## Minimum direct gap and volume per atom of crystals of space group Cmmm

Using the unnamed code, the minimum direct gap and volume per atom of the 7 crystals of space group Cmmm collected in this table were computed with r2SCAN+rVV10. Unlike the other columns, the mean atomic mass comes from the formula alone, not from the calculations. It should be kept in mind that such calculations do not tell whether every one of these crystals can be made. Several exist only on paper.

| crystal | mean atomic mass (u) | minimum direct gap (eV) | volume per atom (Å³) |
|---|---|---|---|
| RbKAl2F8 | 28 | 8.274 | 13.085 |
| RbKAl2Cl8 | 39 | 4.439 | 25.835 |
| Ba4SrZr5O15 | 53 | 3.905 | 14.630 |
| Ba4Zr5SnO15 | 55 | 3.501 | 14.635 |
| Sn3PbO8 | 58 | 0.921 | 12.456 |
| Ba4Zr5PbO15 | 58 | 3.954 | 14.655 |
| RbKAl2Br8 | 68 | 2.881 | 31.762 |

At the upper end of the range of minimum direct gap lies RbKAl2F8 with 8.274 eV, and at the lower end Sn3PbO8 with 0.921 eV. There is a general tendency for the mean atomic mass to be lower where the minimum direct gap is larger. One deviation concerns Ba4Zr5PbO15 and Ba4Zr5SnO15, where the minimum direct gap is larger for Ba4Zr5PbO15 (3.954 eV, compared with 3.501 eV for Ba4Zr5SnO15) but the mean atomic mass of Ba4Zr5PbO15 (58 u) is higher than that of Ba4Zr5SnO15 (55 u). On average, crystals that contain potassium (3 of them) show a minimum direct gap of 5.198 eV, and the others one of 3.070 eV.